**Calculated minimum direct gap, density and volume per atom of crystals of space group Pmm2**

Using VASP at the MS2 level, the minimum direct gap, density and volume per atom were worked out for 14 crystals of space group Pmm2, as the table shows.

```
crystal    minimum direct gap (eV)  density (g/cm³)  volume per atom (Å³)
ScNbPb2O6                      2.3             7.77                13.849
AlGaSbP                        0.6             4.26                24.311
Al2InP3                        1.9             3.29                21.996
AlIn7As8                       0.2             5.39                27.541
SiGe7                          0.8             4.93                22.577
Al3InAsP3                      1.9             3.40                22.226
Ba2LaTaO6                      3.6             6.39                17.939
Ba2ScTaO6                      1.8             7.05                14.052
AlGaSbAs                       0.7             4.73                25.755
NbPb2BiO6                      1.7             8.04                16.770
Al3InP3N                       1.3             3.42                18.350
CdHgSeS                        0.2             6.44                27.322
Ba2TaBiO6                      2.4             7.19                17.555
NbAlPb2O6                      1.8             8.51                12.301
```

At one end of the range was AlIn7As8, with a volume per atom of 27.541 Å³. At the other was NbAlPb2O6, with 12.301 Å³. The volume per atom and the minimum direct gap tended to move in opposite directions in this table.

The tendency did not hold for Ba2LaTaO6 and NbAlPb2O6. Although Ba2LaTaO6 had the larger volume per atom, 17.939 Å³ against 12.301 Å³, its minimum direct gap was larger (3.6 eV against 1.8 eV). A similar departure appeared when Al2InP3 was set beside NbPb2BiO6. Although the volume per atom of Al2InP3 was larger, at 21.996 Å³ to 16.770 Å³, its minimum direct gap was larger, at 1.9 eV against 1.7 eV. Among the 6 crystals that contain oxygen, the volume per atom averaged 15.411 Å³, against 23.760 Å³ among the rest.